**Comparison of Young's modulus and Poisson's ratio across crystals of space group C2/m**

This page collects the Young's modulus and Poisson's ratio of 9 crystals of space group C2/m, as calculated with PET-OMat-S in UPET.

| crystal | Young's modulus (GPa) | Poisson's ratio |
|---|---|---|
| TaAg5 | 81.2 | 0.37 |
| Al3Cu | 81.4 | 0.36 |
| Au2As2P | 58.1 | 0.35 |
| AlNi2Cu3O6 | 144.4 | 0.33 |
| Ni3Sn2Bi2 | 83.0 | 0.33 |
| FeCo2Ni | 193.1 | 0.32 |
| Co2Cu | 199.0 | 0.31 |
| Sc3AlInN5 | 309.6 | 0.24 |
| Hf2TaNb2C5 | 439.7 | 0.23 |

The Poisson's ratio is highest for TaAg5 and lowest for Hf2TaNb2C5, at 0.37 and 0.23 respectively. On the whole, crystals with a higher Poisson's ratio have a lower Young's modulus, though the trend is not strict. This does not hold for TaAg5 and Au2As2P. The Poisson's ratio of TaAg5 is higher (0.37 against 0.35), but its Young's modulus of 81.2 GPa is higher than the 58.1 GPa of Au2As2P.